**Crystals with the zinc-blende structure: calculated lattice parameter a and formation energy**

The table contains 12 crystals with the zinc-blende structure. For each crystal it shows the lattice parameter a and formation energy, calculated with PET-OMat-S+D3(BJ) in UPET 0.3.1.

```
crystal  a (Å)  formation energy (eV/atom)
NaCl     6.143                     −1.9526
ZnSe     5.661                     −0.6573
GaN      4.516                     −0.6158
CdSe     6.123                     −0.5514
GaP      5.445                     −0.4047
ZnTe     6.088                     −0.3875
SiC      4.345                     −0.3159
GaAs     5.685                     −0.2899
GaSb     6.130                     −0.0872
HgTe     6.553                     −0.0860
InSb     6.554                     −0.0305
BAs      4.772                     −0.0192
```

For these crystals, the formation energy and the lattice parameter a are not related in any obvious way. Consider the series GaN −0.6158 eV/atom, GaP −0.4047 eV/atom, GaAs −0.2899 eV/atom, GaSb −0.0872 eV/atom. One element is replaced by the next one down the same group, and each time the formation energy increases.